**Table of elastic constant C44, minimum direct gap and bulk modulus: crystals that contain potassium**

We calculated the elastic constant C44, minimum direct gap and bulk modulus of 10 crystals that contain potassium with PBEsol, using Quantum ESPRESSO 7.5. The results are collected in the table.

```json
[
  {"crystal": "KBr (CsCl type)", "C44 (GPa)": 6.2, "minimum direct gap (eV)": 4.287, "bulk modulus (GPa)": 19},
  {"crystal": "KLaTi2O6 (Fm-3m)", "C44 (GPa)": 108.2, "minimum direct gap (eV)": 1.775, "bulk modulus (GPa)": 194},
  {"crystal": "KScTe2 (R-3m)", "C44 (GPa)": 21.9, "minimum direct gap (eV)": 1.230, "bulk modulus (GPa)": 33},
  {"crystal": "K4SeS (R-3m)", "C44 (GPa)": 10.2, "minimum direct gap (eV)": 2.254, "bulk modulus (GPa)": 19},
  {"crystal": "K3BrCl2 (I4/mmm)", "C44 (GPa)": 5.9, "minimum direct gap (eV)": 4.682, "bulk modulus (GPa)": 17},
  {"crystal": "KSr2AsBr2 (P-6m2)", "C44 (GPa)": 12.1, "minimum direct gap (eV)": 0.582, "bulk modulus (GPa)": 26},
  {"crystal": "KYTe2 (R-3m)", "C44 (GPa)": 20.6, "minimum direct gap (eV)": 2.082, "bulk modulus (GPa)": 30},
  {"crystal": "K3SeF (Pm-3m)", "C44 (GPa)": 12.3, "minimum direct gap (eV)": 2.311, "bulk modulus (GPa)": 25},
  {"crystal": "KLaTe2 (R-3m)", "C44 (GPa)": 17.7, "minimum direct gap (eV)": 1.988, "bulk modulus (GPa)": 27},
  {"crystal": "KLiTe (P4/nmm)", "C44 (GPa)": 10.6, "minimum direct gap (eV)": 2.493, "bulk modulus (GPa)": 22}
]
```

The highest elastic constant C44 in the table belongs to KLaTi2O6, at 108.2 GPa. The lowest belongs to K3BrCl2, at 5.9 GPa. In most cases, the crystals with a higher bulk modulus are also those with a higher elastic constant C44. The tendency does not hold for KSr2AsBr2 and K3SeF. With 26 GPa against 25 GPa, KSr2AsBr2 has the higher bulk modulus, but with 12.1 GPa against 12.3 GPa, its elastic constant C44 is lower. Along KScTe2 21.9 GPa, KYTe2 20.6 GPa, KLaTe2 17.7 GPa, where only one element moves down its group, the elastic constant C44 falls step by step.